# Volume per atom and density of crystals of three elements

I ran MS2 calculations in VASP for 10 crystals of three elements, and the table collects the resulting volume per atom and density. The mean atomic mass in the table is not a calculated result. It follows directly from the formula.

\begin{tabular}{lrrrr}
\hline
crystal & structure & volume per atom (Å³) & mean atomic mass (u) & density (g/cm³) \\
\hline
Hf2CN & P4/mmm & 11.81 & 96 & 13.466 \\
AlBP2 & R3m & 15.88 & 25 & 2.607 \\
Mg2SeS & P-4m2 & 24.26 & 40 & 2.732 \\
KNbO3 & R3m & 13.26 & 36 & 4.507 \\
TiTa3C4 & Cmmm & 10.79 & 80 & 12.288 \\
Ag4Br3Cl & Pm-3m & 23.20 & 88 & 6.322 \\
GaIn7As8 & Pmm2 & 27.61 & 92 & 5.537 \\
HfWN2 & P-6 & 11.36 & 98 & 14.261 \\
Nb4P2O & P-6m2 & 15.62 & 64 & 6.827 \\
SrRh2P2 & I4/mmm & 18.30 & 71 & 6.449 \\
\hline
\end{tabular}

At the top end of the volume per atom column sits GaIn7As8 with 27.61 Å³. At the bottom end sits TiTa3C4 with 10.79 Å³. The density and the volume per atom broadly run in opposite directions here. A higher density usually means a smaller volume per atom, though not in every case. An example that does not fit is GaIn7As8 against AlBP2: 5.537 g/cm³ against 2.607 g/cm³ in density, but 27.61 Å³ against 15.88 Å³ in volume per atom, so the volume per atom of GaIn7As8 is larger. The mean atomic mass explains why GaIn7As8 is denser than AlBP2 despite its larger volume per atom. Its atoms weigh 92 u on average, compared with 25 u for AlBP2, and that difference outweighs the difference in volume.